## Table of Young's modulus, mean nearest-neighbour distance and transverse speed of sound for crystals of three elements

The table below lists the Young's modulus, mean nearest-neighbour distance and transverse speed of sound of 8 crystals of three elements, all calculated with r2SCAN in the unnamed plane-wave code.

```
crystal   structure  Young's modulus (GPa)  mean nearest-neighbour distance (Å)  transverse speed of sound (km/s)
ScNbB4       P6/mmm                 551.59                                2.017                               6.8
Al2SiO5        Cmcm                 326.89                                1.774                               5.9
VMoN2          Imm2                 588.54                                2.112                               5.5
HfTiN2       P4/mmm                 450.84                                2.197                               4.3
Hf3AlC2    P6_3/mmc                 310.20                                2.380                               3.5
ZnIn2O4      spinel                 169.85                                2.069                               3.1
GaIn5P6        P31m                  93.99                                2.475                               2.8
MgGa2Se4        I-4                  53.51                                2.443                               2.2
```

The smallest mean nearest-neighbour distance is found for Al2SiO5 (1.774 Å), the largest mean nearest-neighbour distance for GaIn5P6 (2.475 Å). Crystals with a larger mean nearest-neighbour distance tend to have a lower transverse speed of sound. This does not hold for HfTiN2 compared with ZnIn2O4. With a larger mean nearest-neighbour distance, 2.197 Å versus 2.069 Å, HfTiN2 nonetheless has a higher transverse speed of sound, 4.3 km/s versus 3.1 km/s.